We calculated the lattice parameter a and transverse speed of sound of 8 crystals with the bcc structure using PET-MAD-S 1.6 as implemented in UPET, and the results are collected in the following table.

\begin{tabular}{lrr}
\hline
crystal & a (Å) & transverse speed of sound (km/s) \\
\hline
Cr & 2.84 & 4.040 \\
V & 3.00 & 1.987 \\
Mo & 3.16 & 3.182 \\
W & 3.17 & 2.562 \\
Ta & 3.31 & 1.469 \\
Nb & 3.32 & 0.964 \\
Sb & 3.77 & 1.416 \\
Ba & 5.01 & 1.343 \\
\hline
\end{tabular}

Across the table, the lattice parameter a generally runs opposite to the transverse speed of sound: where the transverse speed of sound is higher, the lattice parameter a is usually smaller. For Mo and V the tendency does not hold. With 3.182 km/s, the transverse speed of sound of Mo is higher than the 1.987 km/s of V, yet its lattice parameter a, 3.16 Å, is larger than 3.00 Å.